### Calculated mean nearest-neighbour distance and surface energy for films with (0001) faces

We used UPET with PET-OMat-S to calculate the mean nearest-neighbour distance and surface energy of 8 films with (0001) faces. The table shows what came out.

```
crystal	crystal structure	film	mean nearest-neighbour distance (Å)	surface energy (J/m²)
Si3N4(0001)	P6_3/m	4.3 Å	1.6746	2.820
Co(0001)	hcp	9.9 Å	2.4439	2.107
Hf(0001)	hcp	7.6 Å	3.0885	1.850
Ti(0001)	hcp	9.2 Å	2.7846	1.712
Lu(0001)	hcp	8.2 Å	3.3447	0.870
AlN(0001)	P6_3/mmc	10.4 Å	1.9139	0.750
La2O3(0001)	P-3m1	6.0 Å	2.4335	0.649
Zn(0001)	hcp	7.4 Å	2.7105	0.409
```

Lu(0001) comes out with the largest mean nearest-neighbour distance in the table, 3.3447 Å, while Si3N4(0001) has the smallest, 1.6746 Å. For these crystals, the surface energy does not follow the mean nearest-neighbour distance in any obvious way. The mean nearest-neighbour distance is almost the same for Co(0001) (2.4439 Å) and La2O3(0001) (2.4335 Å), while the surface energy differs clearly: 2.107 J/m² against 0.649 J/m².